Static permittivity and Poisson's ratio of crystals of space group R3m that contain sulfur

We calculate the static permittivity and Poisson's ratio of 6 crystals of space group R3m that contain sulfur. We use PBEsol and run the calculations in VASP. The table below shows the results.

```
crystal    static relative permittivity  Poisson's ratio
TaCu3SeS3                           6.9           0.2446
VCu3SeS3                            8.2           0.2586
ZnBe3SeS3                           8.2           0.2529
ZnBeS2                              8.3           0.2776
NbAg3TeS3                           6.4           0.2851
NbCu3SeS3                           7.3           0.2434
```

The static permittivity ranges from 6.4 for NbAg3TeS3 to 8.3 for ZnBeS2. The Poisson's ratio neither rises nor falls in any clear way with the static permittivity here. Replace one element by the next one down its group: VCu3SeS3 8.2, NbCu3SeS3 7.3, TaCu3SeS3 6.9. The static permittivity decreases at each step.